The table below lists the surface energy and electron affinity of 19 films with (010) faces, as calculated with PBEsol in VASP.

```
crystal            crystal structure    film  surface energy (J/m²)  electron affinity (eV)
BaH2(010)                       Pnma   6.2 Å                   0.53                     1.0
Y2AlGaN4(010)                     Cm   8.7 Å                   0.82                     2.2
Sr3P4(010)                      Fdd2   8.6 Å                   0.60                     2.2
SrSnO2(010)                   P2_1/m   4.4 Å                   0.30                     2.3
AlGaB2N4(010)                     Cm   5.7 Å                   1.33                     2.9
ScInCu2O4(010)                  C2/m   8.1 Å                   1.03                     3.6
Ga4InSb2As3(010)                  Cm   4.2 Å                   0.48                     3.8
Ge2TeS(010)                       Cm   4.0 Å                   0.26                     4.0
TaNbO5(010)                       Cm   3.8 Å                   0.61                     4.0
Nb2AsP(010)                       Pc  14.3 Å                   2.18                     4.1
MgZn3O4(010)                      Cm   8.1 Å                   1.15                     4.2
Ga2S3(010)                        Cc  12.8 Å                   0.53                     4.2
Si5Ge3C2(010)                     Cm   3.5 Å                   0.78                     4.4
Hg2SeS(010)                       Cm   6.4 Å                   0.19                     4.5
NbVO5(010)                        Cm   5.6 Å                   0.55                     4.8
Al2Ga3Sb3As2(010)                 Cm   6.3 Å                   0.66                     4.9
GaAuO3(010)                       Cc  18.8 Å                   0.64                     5.0
Al3Ga2AsP4(010)                   Cm   5.8 Å                   0.96                     5.2
Ge2SnN4(010)                  P2_1/m   4.8 Å                   1.93                     5.8
```

- For the crystals listed here, the surface energy and the electron affinity appear to be unrelated.
- The 3 crystals that contain nitrogen have a mean surface energy of 1.36 J/m², against 0.72 J/m² for the rest.
- The lowest surface energy was calculated for Hg2SeS(010), 0.19 J/m², whereas Nb2AsP(010) reaches the highest surface energy in the set, 2.18 J/m².